### The minimum direct gaps of crystals that contain thallium as calculated

Using GPAW 26.7.0 with r2SCAN, the minimum direct gaps were calculated for 11 crystals that contain thallium, and the table below presents them side by side. Before these calculations, the crystal structures had been relaxed with a different method, namely PBEsol. Mean atomic mass is included for comparison, but it comes from the formula and not from the calculations.

| crystal | mean atomic mass (u) | minimum direct gap (eV) |
|---|---|---|
| CsTiTlF6 (P3m1) | 55.46 | 4.479 |
| KTlO2 (R-3m) | 68.87 | 1.463 |
| RbTlO2 (R-3m) | 80.46 | 1.478 |
| YTlSe2 (R-3m) | 112.81 | 2.258 |
| Tl3SbTe3 (R3m) | 159.67 | 0.472 |
| RbTlO (P4/nmm) | 101.95 | 1.215 |
| ScTi2TlS6 (Pmm2) | 53.74 | 0.722 |
| NaTlCl2 (P4/mmm) | 74.57 | 3.792 |
| NaTlO2 (R-3m) | 64.84 | 1.160 |
| HfTlCu3Se4 (P-43m) | 98.82 | 2.103 |
| CsRbTlBiCl6 (F-43m) | 84.44 | 2.058 |

The minimum direct gap ranges from 0.472 eV for Tl3SbTe3 up to 4.479 eV for CsTiTlF6, so these two crystals mark the smallest and the largest minimum direct gap in the table. The mean atomic mass does not appear to follow the minimum direct gap in any clear way for these crystals.